## Films with (010) faces that contain nickel: calculated maximum atomic spin moment and work function

For this exercise we took 6 films with (010) faces that contain nickel and calculated their maximum atomic spin moment and work function with PBE, using VASP 6.6.1. The results are in the table. The structures used here came from an earlier relaxation with PBEsol.

| crystal | crystal structure | film | max. spin moment of an atom (μB) | work function (eV) |
|---|---|---|---|---|
| Fe2Ni3PdB3(010) | – | 8 Å, Pd at the surface | 1.79 | 4.43 |
| CoNiPt(010) | Imm2 | 8.9 Å | 1.95 | 4.92 |
| MnFe2Ni3B6(010) | – | 9 Å, Mn at the surface | 2.05 | 4.99 |
| FeNiB(010) | – | 8 Å, Fe at the surface | 2.61 | 3.95 |
| Fe3Co5Ni5Ru2(010) | – | 9 Å, Ru at the surface | 2.62 | 4.92 |
| FeCoNi(010) | Imm2 | 7.0 Å | 2.83 | 4.63 |

The largest work function in the table belonged to MnFe2Ni3B6(010), with 4.99 eV, and the smallest to FeNiB(010), with 3.95 eV. In this set of crystals, the work function told us little about the maximum atomic spin moment. We saw no clear pattern between them. Averaged over the 3 crystals that contain boron, the work function was 4.46 eV. Averaged over the others, it was 4.82 eV.